## Computed mean nearest-neighbour distance, band gap and lattice parameter c across crystals of space group P4_2/mnm

Calculated values of mean nearest-neighbour distance, band gap and lattice parameter c are given for 7 crystals of space group P4_2/mnm. The calculations used rev-vdW-DF2 in CP2K.

```
crystal  mean nearest-neighbour distance (Å)  band gap (eV)  c (Å)
ZnSe                                    2.46          1.120   4.08
SnO2                                    2.10          0.381   3.28
HfO2                                    2.07          3.959   3.21
NbO2                                    2.03          0.000   2.93
TaO2                                    2.01          0.000   2.87
TiO2                                    1.95          1.760   2.96
RuO2                                    1.95          0.000   3.14
```

ZnSe has the largest lattice parameter c (4.08 Å), while TaO2 has the smallest lattice parameter c (2.87 Å). Where the lattice parameter c is larger, the mean nearest-neighbour distance is mostly larger too. Compare RuO2 with NbO2: the lattice parameter c is 3.14 Å against 2.93 Å, so larger for RuO2, while the mean nearest-neighbour distance of RuO2 is smaller, 1.95 Å against 2.03 Å.